Crystals of space group Imma that contain silver: formation energy, lattice parameter c, lattice parameter b and volume per atom

Below you'll find formation energy, lattice parameter c, lattice parameter b and volume per atom of 8 crystals of space group Imma that contain silver, as calculated with PBEsol in VASP.

```
crystal   formation energy (eV/atom)  c (Å)   b (Å)  volume per atom (Å³)
LaAg2                        −0.2841   8.14  7.1562                 23.24
ZrCrAgS4                     −0.9496  10.17  7.4106                 19.64
TiCrAgS4                     −0.8542  10.04  7.2555                 18.39
ZrAlAg                       −0.3266   7.45  5.3713                 17.78
CuAgHg                        0.1292   7.10  5.5937                 16.80
CdCuAg                        0.0542   7.17  5.5274                 16.42
MgCuAg                       −0.0963   7.21  5.4551                 16.27
CuAgO4                        0.0952   9.19  6.0656                 12.72
```

The largest volume per atom in the table belongs to LaAg2 at 23.24 Å³, and the smallest to CuAgO4 at 12.72 Å³. Mostly, the crystals with a higher formation energy show a smaller volume per atom.

Compare LaAg2 with TiCrAgS4: LaAg2 has the higher formation energy, −0.2841 eV/atom against −0.8542 eV/atom, while its volume per atom of 23.24 Å³ is larger than the 18.39 Å³ of TiCrAgS4. For the 4 entries that contain copper, the mean volume per atom comes to 15.55 Å³. The remaining crystals average 19.76 Å³.